Below are 7 crystals of space group P-3m1. Their density, maximum zone-centre phonon frequency without LO shift and elastic constant C12 come from PET-OMAD-S calculations run in UPET 0.3.1.

```
crystal       density (g/cm³)  max. phonon at Γ, no LO shift (cm⁻¹)  C12 (GPa)
Y3Si2Br                   4.5                                293.93       22.3
Al2In                     4.8                                322.60       48.5
Ge6SeS5                   4.8                                242.38       36.6
Ba2ZrTiTe6                6.2                                243.05       35.0
Zr3Hf3Al6C10              6.9                                802.44      121.8
LiCu2AgTe2                7.3                                379.17       42.0
ZrNb2MoN4                 8.3                                564.25      177.8
```

Of the crystals in the table, ZrNb2MoN4 has the highest density, 8.3 g/cm³, and Y3Si2Br the lowest, 4.5 g/cm³. In most cases a crystal whose density is higher than another's also has an elastic constant C12 that is higher. Compare Ba2ZrTiTe6 and Al2In: the density is 6.2 g/cm³ for Ba2ZrTiTe6 and 4.8 g/cm³ for Al2In, while the elastic constant C12 is 35.0 GPa and 48.5 GPa. So here the higher density goes with the lower elastic constant C12. The 3 crystals that contain zirconium have a mean density of 7.1 g/cm³, the others one of 5.3 g/cm³.

Some of these crystals exist only on paper. Calculations like these do not show which of them can be made.